**Results for crystals of three elements: volume per atom, maximum zone-centre phonon frequency without LO shift and minimum optical phonon frequency**

The following table gives calculated values for 10 crystals of three elements: the volume per atom, maximum zone-centre phonon frequency without LO shift and minimum optical phonon frequency, obtained with r2SCAN in the unnamed plane-wave code. The mean atomic mass is simply worked out from the formula, not obtained from the calculations.

| crystal | structure | mean atomic mass (u) | volume per atom (Å³) | max. phonon at Γ, no LO shift (cm⁻¹) | min. optical phonon at Γ (cm⁻¹) |
|---|---|---|---|---|---|
| Ge2BC2 | I4/mmm | 36.0 | 12.260 | 1571 | -313.60 |
| Si2GeN4 | I-42d | 26.4 | 10.095 | 943 | 211.94 |
| ZrVB2 | P4/mmm | 40.9 | 12.246 | 715 | 207.79 |
| Na2NiO2 | Immm | 27.3 | 12.132 | 615 | 146.74 |
| Ga2In5P7 | R3m | 66.5 | 24.180 | 370 | 33.38 |
| LuNi2Ge2 | I4/mmm | 87.5 | 15.411 | 268 | 78.48 |
| CuIr2W | P4/mmm | 158.0 | 13.972 | 233 | 103.70 |
| TiTaW2 | Cmm2 | 149.1 | 16.551 | 220 | 71.60 |
| AgIr2W | P4/mmm | 169.0 | 15.389 | 189 | 97.26 |
| Cu3SbTe4 | I-42m | 102.8 | 27.898 | 173 | 53.36 |

The highest minimum optical phonon frequency belongs to Si2GeN4, at 211.94 cm⁻¹. The lowest minimum optical phonon frequency belongs to Ge2BC2, at -313.60 cm⁻¹. There is a general trend in the table. When the minimum optical phonon frequency is higher, the volume per atom is in most cases smaller. Not every pair follows the tendency. LuNi2Ge2 has the higher minimum optical phonon frequency (78.48 cm⁻¹, compared with -313.60 cm⁻¹ for Ge2BC2), yet its volume per atom is larger (15.411 Å³, compared with 12.260 Å³). In the table of phonon frequencies, a negative value marks an imaginary frequency. Such a frequency shows that the structure is not stable in this form.